The table below lists electron affinity and minimum direct gap for 11 films that contain gallium, all calculated at the PBEsol level with GPAW. The crystal structures used here had been relaxed beforehand with r2SCAN.

```
crystal             crystal structure    film  electron affinity (eV)  minimum direct gap (eV)
Ga2O3(0001)                      R-3c   9.0 Å                   4.058                      2.9
AlGa3As3P(010)                     Cm   4.0 Å                   3.582                      2.0
GaIn3P4(010)                       Cm   8.1 Å                   3.748                      1.6
AlGaInP3(010)                      Cm   7.9 Å                   4.044                      1.6
Al2Ga2AsP3(010)                    Cm   9.8 Å                   4.429                      1.2
AlGa2P3(100)                       C2  11.6 Å                   4.220                      1.2
GaAs(110)                 zinc blende  10.2 Å                   4.111                      1.1
GaBP2(11-20)                      R3m   7.1 Å                   4.519                      1.0
GaIn2SbAs2(100)                  Imm2   8.6 Å                   3.789                      1.0
Ga2In2SbAs3(010)                   Cm   6.3 Å                   4.564                      0.5
Ga3InSb2As2(11-20)               P3m1   6.4 Å                   4.451                      0.5
```

At 4.564 eV, the electron affinity of Ga2In2SbAs3(010) is the largest in the set, while AlGa3As3P(010) comes lowest with 3.582 eV. As a rule, a larger electron affinity goes along with a smaller minimum direct gap in this table. Against this trend, Al2Ga2AsP3(010) has a larger electron affinity than GaIn2SbAs2(100) (4.429 eV and 3.789 eV), but its minimum direct gap of 1.2 eV is larger than the 1.0 eV of GaIn2SbAs2(100).